# Crystals that contain nickel: calculated mean nearest-neighbour distance, transverse speed of sound, Poisson's ratio and Young's modulus

We calculate the mean nearest-neighbour distance, transverse speed of sound, Poisson's ratio and Young's modulus of 21 crystals that contain nickel with SevenNet-0, using SevenNet, and collect the results in the table below.

```
crystal,structure,mean nearest-neighbour distance (Å),transverse speed of sound (km/s),Poisson's ratio,Young's modulus (GPa)
NiCu7Ag2Pt2,Pmmm,2.60,1.89,0.370,113.07
Ni2PtRu3,Cmmm,2.59,1.82,0.414,120.08
Ni3Rh,Cu3Au type,2.56,2.82,0.354,211.84
Al4NiPtIr2,Pm,2.54,1.76,0.407,97.26
CrNi2Mo,P4/mmm,2.53,2.92,0.370,209.33
MnFe3CoNiPt2,Amm2,2.52,1.92,0.281,114.26
Al5Ni3CuRh,P4mm,2.52,2.24,0.406,88.67
Al5CoNi4,P4/mmm,2.49,2.74,0.380,123.60
MnFeNiPd,P4mm,2.48,2.33,0.279,122.32
Mn2Fe3Ni4Pd,P4mm,2.48,2.57,0.315,148.40
Mn2Ni9Pt,Cmmm,2.48,2.45,0.358,162.95
MnFeCoNi5,Pmmm,2.46,2.59,0.332,154.11
CoNi2Cu,Pmm2,2.45,2.56,0.360,159.79
Hf2TaNi2Si3,Cm,2.43,2.17,0.381,135.15
VNiSiGe,Pm,2.39,2.73,0.367,127.95
AlCoNi,half-Heusler,2.37,2.40,0.392,93.89
Ti2CoNi2Si4,P3m1,2.36,1.71,0.452,43.62
NiSi2,fluorite,2.35,2.18,0.428,64.24
Ni8Si3Ge5,Pm,2.34,2.10,0.395,89.50
Co4NiSi10,R-3m,2.31,1.72,0.454,42.15
Sr2CoNiO5,P4/mmm,2.04,2.72,0.323,105.24
```

In general, a higher Young's modulus goes with a higher transverse speed of sound in this table. Compare Hf2TaNi2Si3 and Sr2CoNiO5: the Young's modulus is 135.15 GPa for Hf2TaNi2Si3 and 105.24 GPa for Sr2CoNiO5, while the transverse speed of sound is 2.17 km/s and 2.72 km/s. So Hf2TaNi2Si3 has the higher Young's modulus but a lower transverse speed of sound. CrNi2Mo has the highest transverse speed of sound in the table, 2.92 km/s, and Ti2CoNi2Si4 has the lowest, 1.71 km/s.